**Calculated maximum gap near the Fermi level, distance to the site's neighbours and change in volume per atom of indium-doped crystals**

For 11 indium-doped crystals, unnamed-code calculations at the PBEsol level give the maximum gap near the Fermi level, distance to the site's neighbours and change in volume per atom shown below.

| crystal | crystal structure | defect | max. gap near the Fermi level (eV) | mean distance to neighbours (Å) | change in volume (%) |
|---|---|---|---|---|---|
| SrSnS3 | Pnma | In-doped, cell of 40 atoms | 0.5 | 2.630 | -0.04 |
| ZnCu2GeS4 | Pmn2_1 | In-doped, cell of 32 atoms | 0.5 | 2.446 | 1.67 |
| MgCd3Te4 | R3m | In-doped, cell of 32 atoms | 0.7 | 2.895 | 1.27 |
| Zn2AlCuTe4 | I-42m | In-doped, cell of 40 atoms | 1.0 | 2.786 | 0.99 |
| Ga7As3P4 | R3 | In-doped, cell of 28 atoms | 1.1 | 2.548 | 1.66 |
| Zn4SeS3 | P-43m | In-doped, cell of 32 atoms | 1.3 | 2.616 | 2.49 |
| CuSnF6 | P-1 | In-doped, cell of 32 atoms | 2.0 | 2.091 | -2.38 |
| AlGa3O6 | Cm | In-doped, cell of 30 atoms | 2.4 | 2.014 | 2.40 |
| SrTiO3 | Amm2 | In-doped, cell of 30 atoms | 2.5 | 2.099 | 3.54 |
| CaGe2O5 | Pbam | In-doped, cell of 32 atoms | 2.6 | 2.105 | 3.61 |
| YNbGe2O8 | I-4 | In-doped, cell of 24 atoms | 2.9 | 2.131 | 5.54 |

The distance to the site's neighbours is largest for In-doped MgCd3Te4, at 2.895 Å, and smallest for In-doped AlGa3O6, at 2.014 Å. The distance to the site's neighbours is mostly smaller where the maximum gap near the Fermi level is larger. Compare In-doped YNbGe2O8 with In-doped CuSnF6. With 2.9 eV, In-doped YNbGe2O8 has the larger maximum gap near the Fermi level (against 2.0 eV), yet its distance to the site's neighbours of 2.131 Å is larger than the 2.091 Å of In-doped CuSnF6. The 4 entries that contain oxygen average 2.087 Å in distance to the site's neighbours, against 2.573 Å for all other entries.